**Elastic constant C33 and minimum optical phonon frequency, crystals that contain mercury**

This table gives 6 crystals that contain mercury with their elastic constant C33 and minimum optical phonon frequency, calculated in UPET with PET-OMat-S+D3(BJ). Mean atomic mass is taken from the formula alone.

| crystal | structure | C33 (GPa) | mean atomic mass (u) | min. optical phonon at Γ (cm⁻¹) |
|---|---|---|---|---|
| Zn3HgSeS3 | P3m1 | 126.51 | 71 | 32.0 |
| Cd3HgSeS3 | P3m1 | 87.12 | 89 | 25.1 |
| CdHgTeS | P3m1 | 81.98 | 118 | 12.9 |
| ZnHg2Se3 | I-4m2 | 66.29 | 117 | 19.0 |
| HgPbSe2 | P3m1 | 30.41 | 141 | 13.9 |
| CdHg3I8 | P-42m | 15.27 | 144 | 15.9 |

On the whole, mean atomic mass runs against minimum optical phonon frequency: the higher the minimum optical phonon frequency, the lower the mean atomic mass, with exceptions. CdHg3I8 and CdHgTeS go against this: CdHg3I8 has the higher minimum optical phonon frequency (15.9 cm⁻¹ against 12.9 cm⁻¹) but the higher mean atomic mass (144 u against 118 u).